**Point defects in crystals that contain tellurium: density of states near the Fermi level and substitution energy**

Each row of the table is one of 15 point defects in crystals that contain tellurium, and the columns give the density of states near the Fermi level and substitution energy. All values come from calculations with PBE, run in VASP 6.6.1.

\begin{tabular}{lrrrr}
\hline
crystal & crystal structure & defect & DOS within 0.4 eV of the Fermi level (states/eV per atom) & substitution energy (eV) \\
\hline
CuBiTeO & P4/nmm & N-doped, cell of 32 atoms & 0.176 & 2.65 \\
Ta2Ag2Te3S3 & Amm2 & Zn-doped, cell of 30 atoms & 0.218 & 0.04 \\
CuAgAs2Te2 & Pmn2\_1 & Se-doped, cell of 24 atoms & 0.234 & -0.23 \\
PtTeSe & P-3m1 & Nb-doped, cell of 24 atoms & 0.271 & 0.38 \\
NaSc2AgTe2Se2 & P4/mmm & Zn-doped, cell of 32 atoms & 0.275 & -0.46 \\
ReMoTe2S2 & Imm2 & As-doped, cell of 24 atoms & 0.366 & 0.46 \\
MnTe & NiAs type & Fe-doped, −3\% biaxial strain in the (0001) plane, cell of 36 atoms & 0.366 & 0.75 \\
PdTeSe & P3m1 & S-doped, cell of 27 atoms & 0.441 & 0.25 \\
GeSb2Te4 & R-3m & Al-doped, cell of 28 atoms & 0.447 & -0.70 \\
Pd2Te2SeS & Pm & Cl-doped, cell of 24 atoms & 0.450 & -0.11 \\
SbAsTe2Se & C2 & Br-doped, cell of 30 atoms & 0.483 & -0.28 \\
CrTe & rock salt & Mn-doped, cell of 32 atoms & 0.488 & -0.16 \\
Fe2TeO6 & P4\_2/mnm & Nb-doped, cell of 36 atoms & 0.501 & -5.77 \\
CoTe2 & Pnnm & Zn-doped, cell of 24 atoms & 0.693 & 0.55 \\
LaTe & rock salt & Hf-doped, cell of 32 atoms & 0.758 & 3.28 \\
\hline
\end{tabular}

Comparing the density of states near the Fermi level with the substitution energy across the table, no clear pattern appears. The substitution energy ranges from -5.77 eV for Nb-doped Fe2TeO6 to 3.28 eV for Hf-doped LaTe.

Defect energies are given for neutral defects, with atoms exchanged with the pure elements.